This table brings together 14 lead-doped crystals and their change in volume per atom, substitution energy and distance to the site's neighbours. The numbers come from PET-MAD-S 1.6 calculations run in UPET 0.3.1.

```
crystal    crystal structure                                                                 defect  change in volume (%)  substitution energy (eV)  mean distance to neighbours (Å)
SrCaTi2O6              I-42m                                             Pb-doped, cell of 40 atoms                  0.27                     4.713                             2.77
HfTi2N3               I4/mmm                                             Pb-doped, cell of 30 atoms                  3.31                     7.886                             2.37
Sc3In2N5                C2/m                                             Pb-doped, cell of 30 atoms                  2.04                     6.833                             2.33
CsBi2            cubic Laves                                             Pb-doped, cell of 24 atoms                  0.76                     0.100                             3.44
Ga5Pd                 I4/mcm                                             Pb-doped, cell of 24 atoms                  4.47                     1.299                             2.73
Al2InP3                 P3m1   Pb-doped, −2.4% biaxial strain in the (0001) plane, cell of 24 atoms                  0.85                     1.552                             2.58
ThGa2                 P6/mmm  Pb-doped, −0.75% biaxial strain in the (0001) plane, cell of 24 atoms                  1.42                     1.537                             2.57
In2SbP                   R3m                                             Pb-doped, cell of 28 atoms                  1.07                     0.956                             2.81
In4Te3                  R-3m                                             Pb-doped, cell of 28 atoms                  1.47                    -0.159                             3.22
Ag6Au7                  R-3m                                             Pb-doped, cell of 52 atoms                  0.89                    -0.133                             3.30
Ni2CuSn                 Amm2                                             Pb-doped, cell of 32 atoms                  0.99                     1.115                             2.70
La2BiO2               I4/mmm                                             Pb-doped, cell of 25 atoms                  1.69                     0.360                             3.89
SiSnC2                   R3m                                             Pb-doped, cell of 28 atoms                  3.64                     2.948                             2.30
In6SbP5                   Pm                                             Pb-doped, cell of 24 atoms                  1.55                     1.360                             2.68
```

As a rule of thumb, the substitution energy tends to be lower where the distance to the site's neighbours is larger. There are exceptions. Not every crystal fits, though. Pb-doped SrCaTi2O6 has a larger distance to the site's neighbours than Pb-doped ThGa2 (2.77 Å against 2.57 Å), yet a higher substitution energy (4.713 eV against 1.537 eV).

Pb-doped La2BiO2 is a further exception. Its distance to the site's neighbours is larger than that of Pb-doped In4Te3 (3.89 Å against 3.22 Å), yet its substitution energy is higher than that of Pb-doped In4Te3 (0.360 eV against -0.159 eV). Compare Pb-doped Sc3In2N5 with Pb-doped SiSnC2: the distance to the site's neighbours is almost equal, 2.33 Å against 2.30 Å, while the substitution energy is 6.833 eV against 2.948 eV. We treat the defects as neutral, with energies given for exchange of atoms with the pure elements.